# Table of lattice parameter c and density for crystals of space group Cmm2

Here you find calculated lattice parameter c and density for 12 crystals of space group Cmm2. The method is PET-MAD-S 1.6+D3(BJ), and the program is UPET.

| crystal | c (Å) | density (g/cm³) |
|---|---|---|
| Y3In5N8 | 6.603 | 7.51 |
| Zr2HfTiO8 | 6.348 | 6.16 |
| Sc5In3N8 | 6.396 | 6.07 |
| Cu2WSe2S2 | 5.408 | 5.58 |
| ZnCd3Te2S2 | 6.065 | 5.38 |
| Y3Sc5N8 | 6.563 | 5.04 |
| Y3Al5N8 | 6.209 | 4.99 |
| Sc5Al2InN8 | 6.200 | 4.93 |
| Ga2AsP | 5.523 | 4.82 |
| Sc5Al3N8 | 6.090 | 4.30 |
| InB7N8 | 4.560 | 3.23 |
| AlB7N8 | 4.466 | 2.31 |

Of all crystals in the table, Y3In5N8 has the highest density (7.51 g/cm³). AlB7N8 has the lowest density (2.31 g/cm³). Crystals with a higher density tend to have a larger lattice parameter c as well. Compare Cu2WSe2S2 (density 5.58 g/cm³, lattice parameter c 5.408 Å) with Sc5Al2InN8 (density 4.93 g/cm³, lattice parameter c 6.200 Å). Cu2WSe2S2 has the higher density, yet the smaller lattice parameter c. Take the 4 crystals that contain aluminium. On average, their density is 4.13 g/cm³. The other crystals average 5.47 g/cm³.